### Results for crystals that contain strontium, band gap and density

All 9 crystals that contain strontium in the table were run through VASP with r2SCAN to obtain their band gap and density.

```
crystal	structure	band gap (eV)	density (g/cm³)
SrZrAl2O6	R32	4.0	5.34
SrCaO2	P-3m1	3.8	4.26
SrCaTi2O6	I-42m	2.6	4.57
SrCa3Si8	C222	0.0	2.83
Sr5Si3	I4/mcm	0.0	3.35
Sr4Bi3Sb4P	I4mm	0.0	5.96
SrLaCuO4	I4mm	0.0	6.39
BaSrSn6	Fm-3m	0.0	6.58
Sr4Ca	R-3m	0.0	2.40
```

The highest density in the table belongs to BaSrSn6 (6.58 g/cm³), the lowest density to Sr4Ca (2.40 g/cm³). For this set, band gap shows no obvious dependence on density. The 4 crystals that contain calcium have a mean density of 3.52 g/cm³, against 5.52 g/cm³ for the rest.